Formation energy and lattice parameter a computed for crystals of space group I4mm that contain nitrogen

Calculations with SevenNet-l3i5 in SevenNet gave the formation energy and lattice parameter a of the 8 crystals of space group I4mm that contain nitrogen listed here.

```
crystal     formation energy (eV/atom)  a (Å)
HfNb2Mo2N5                       −0.83   3.12
CrWN2                            −0.14   2.75
ScGaInN3                         −0.52   3.23
YGaInN3                          −0.41   3.36
HfTa2Nb2N5                       −1.13   3.10
YSc4Al2N7                        −1.55   3.20
ZrHfTiN3                         −1.73   3.17
HfNb2V2N5                        −1.10   3.07
```

YGaInN3 showed the largest lattice parameter a in the table (3.36 Å), while the smallest lattice parameter a, 2.75 Å, was found for CrWN2. Sorting the crystals by lattice parameter a left their values of formation energy without any clear pattern.